Table of density of states near the Fermi level and Fermi velocity for elemental crystals

The density of states near the Fermi level and Fermi velocity shown for these 7 elemental crystals come from LDA calculations run in FLEUR MaX-R8.1. Relaxation of the crystal structures was done first, with PBEsol.

| crystal | structure | DOS within 0.2 eV of the Fermi level (states/eV per atom) | mean Fermi velocity (×10⁵ m/s) |
|---|---|---|---|
| Nd | fcc | 8.9 | 0.882 |
| Y | P6_3/mmc | 1.5 | 2.613 |
| Mn | fcc | 1.4 | 4.189 |
| Lu | fcc | 1.3 | 3.737 |
| Ta | fcc | 1.2 | 5.697 |
| Ru | fcc | 1.0 | 6.966 |
| Se | Pm-3m | 0.5 | 16.484 |

As a rule, the Fermi velocity is lower where the density of states near the Fermi level is higher, with some exceptions. Mn has a higher density of states near the Fermi level than Lu (1.4 states/eV per atom against 1.3 states/eV per atom). Its Fermi velocity, at 4.189 ×10⁵ m/s, is nevertheless higher than the 3.737 ×10⁵ m/s of Lu.